### Volume per atom, band gap and lattice parameter c across crystals with the rutile structure

The following table gives volume per atom, band gap and lattice parameter c for 17 crystals with the rutile structure. The values were obtained from r2SCAN calculations performed with the unnamed code.

```
crystal	volume per atom (Å³)	band gap (eV)	c (Å)
MgC2	12.74	2.9	4.9347
IrSe2	20.75	0.0	3.8954
IrS2	17.58	0.0	3.6874
TiSe2	22.74	0.0	3.5708
CaF2	15.84	7.6	3.5613
SiSe2	22.07	0.0	3.4988
TiS2	19.63	0.0	3.4242
SiS2	17.76	0.3	3.2952
ZrO2	12.86	4.1	3.2572
SnO2	12.09	1.8	3.2008
IrO2	10.61	0.0	3.1616
RuO2	10.39	0.0	3.1070
MgF2	10.85	8.1	3.0461
Ti2N	12.27	0.0	3.0228
TiO2	10.40	2.2	2.9537
GeO2	9.31	2.5	2.8702
SiO2	7.79	6.5	2.6688
```

In terms of volume per atom, TiSe2 (22.74 Å³) and SiO2 (7.79 Å³) mark the two ends of the range. As a rule, though not without exception, the crystals with a larger lattice parameter c also show a larger volume per atom. MgC2 and SiSe2 run against this tendency. The lattice parameter c of MgC2 is larger (4.9347 Å against 3.4988 Å), yet its volume per atom is smaller (12.74 Å³ against 22.07 Å³). For the 3 crystals that contain selenium, the volume per atom averages 21.85 Å³. The remaining crystals average 12.87 Å³. CaF2 (lattice parameter c 3.5613 Å, volume per atom 15.84 Å³) and SiSe2 (lattice parameter c 3.4988 Å, volume per atom 22.07 Å³) are nearly matched in the first property and distinct in the second. The group series TiO2 10.40 Å³, TiS2 19.63 Å³, TiSe2 22.74 Å³ shows a steady increase in volume per atom from each member to the next.